For this exercise we computed the defect formation energy and maximum gap near the Fermi level of 12 point defects in crystals that contain tellurium with r2SCAN, using GPAW 26.7.0, and collected the results in the following table.

| crystal | crystal structure | defect | defect formation energy (eV) | max. gap near the Fermi level (eV) |
|---|---|---|---|---|
| MgCdTe2 | P-4m2 | Te interstitial, cell of 33 atoms | 1.62 | 1.766 |
| Mg2Cd3Te5 | R3m | Te vacancy (site 3 of 5), cell of 29 atoms | 4.16 | 1.247 |
| Cd6TeSe5 | Cm | Se vacancy (site 3 of 5), cell of 23 atoms | 3.01 | 1.186 |
| Zn3Te2Se | P3m1 | Se-on-Te antisite (site 1 of 2), cell of 24 atoms | -0.48 | 1.129 |
| Ga7Te10 | R32 | Te vacancy (site 2 of 5), cell of 33 atoms | 1.24 | 1.019 |
| Cd2TeSe | P-4m2 | Te interstitial, cell of 33 atoms | 1.55 | 0.812 |
| Ge6TeSe5 | Cm | He interstitial, cell of 37 atoms | 1.03 | 0.566 |
| Cd6TeSe3S2 | Pm | Cd interstitial, cell of 25 atoms | 2.56 | 0.484 |
| Cd6Te2Se3S | P3m1 | Se-on-Cd antisite (site 1 of 6), cell of 36 atoms | 3.69 | 0.457 |
| ZnHg2Te3 | Cm | Zn vacancy (site 1 of 2), cell of 23 atoms | 2.16 | 0.418 |
| BiSbTe3 | – | Te-on-Bi antisite, sheet, cell of 20 atoms | 1.32 | 0.227 |
| HgCdTe2 | P3m1 | Hg-on-Cd antisite, cell of 36 atoms | 0.69 | 0.215 |

The defect formation energy and the maximum gap near the Fermi level do not appear to be related in any clear way for these crystals. Of all the crystals here, the Te interstitial in MgCdTe2 has the largest maximum gap near the Fermi level (1.766 eV), while the Hg-on-Cd antisite in HgCdTe2 has the smallest (0.215 eV). We treat every defect as neutral and compute its energy for atoms exchanged with the pure elements.